Computed values for films that contain cobalt: net spin moment per atom and density of states near the Fermi level

The following table gives calculated values for 8 films that contain cobalt: the net spin moment per atom and density of states near the Fermi level, obtained with PBEsol in Quantum ESPRESSO 7.5.

| crystal | crystal structure | film | net moment per atom (μB) | DOS within 0.2 eV of the Fermi level (states/eV per atom) |
|---|---|---|---|---|
| Co2Pd(001) | Immm | 15.8 Å | 1.3 | 1.131 |
| CoCu(10-10) | P-3m1 | 4.3 Å | 0.9 | 0.875 |
| Co3B(001) | Pnma | 6.5 Å | 0.9 | 1.154 |
| Co5W4Si6(110) | – | 9 Å, W at the surface | 0.1 | 0.885 |
| CoCu2(001) | – | 11 Å, Cu at the surface | 0.6 | 0.895 |
| CoNi(10-10) | R-3m | 4.9 Å | 1.3 | 1.374 |
| CoPt(110) | – | 11 Å, Pt at the surface | 1.2 | 1.253 |
| VCo6Ge6(10-11) | P6/mmm | 11.2 Å | 0.1 | 0.793 |

Compare Co5W4Si6(110) and CoCu2(001). With a density of states near the Fermi level of 0.885 states/eV per atom and 0.895 states/eV per atom, they are almost alike in this respect, yet the net spin moment per atom is 0.1 μB for Co5W4Si6(110) and 0.6 μB for CoCu2(001). Crystals with a higher density of states near the Fermi level tend to have a larger net spin moment per atom as well, though not without exception. Not every pair follows the tendency. CoCu2(001) has the higher density of states near the Fermi level (0.895 states/eV per atom, compared with 0.875 states/eV per atom for CoCu(10-10)), yet its net spin moment per atom is smaller (0.6 μB, compared with 0.9 μB).